Take 7 crystals that contain silicon. Their maximum atomic spin moment, formation energy and volume per atom, as listed below, were obtained from PBE calculations in VASP 6.6.1. The mean atomic mass is not a calculated result. It follows directly from the formula.

```
crystal               max. spin moment of an atom (μB)  mean atomic mass (u)  formation energy (eV/atom)  volume per atom (Å³)
Zr4CoSi (P4/mcc)                                  0.00                  75.3                       -0.48                  19.0
La2Ni3Si2 (P2_1/c)                                0.00                  72.9                       -0.70                  18.6
La4Fe7Si6 (Im-3m)                                 2.74                  65.6                       -0.31                  17.4
Zr2CoSi2 (C2/m)                                   0.00                  59.5                       -0.91                  16.1
Cr4Ir7Si6 (Im-3m)                                 2.98                 101.3                       -0.41                  14.4
Mn3IrSi (P2_12_12_1)                              2.99                  77.0                       -0.29                  13.3
V6Ni7Si2 (Fd-3m)                                  0.18                  51.5                       -0.16                  12.2
```

Now compare the maximum atomic spin moment with the formation energy. Crystals whose maximum atomic spin moment is larger mostly have a higher formation energy too. This is a tendency, not a strict rule. Compare Cr4Ir7Si6 with V6Ni7Si2. The maximum atomic spin moment is 2.98 μB for Cr4Ir7Si6 and 0.18 μB for V6Ni7Si2. The formation energy is -0.41 eV/atom for Cr4Ir7Si6 and -0.16 eV/atom for V6Ni7Si2. So here the trend breaks, since the formation energy of Cr4Ir7Si6 is lower.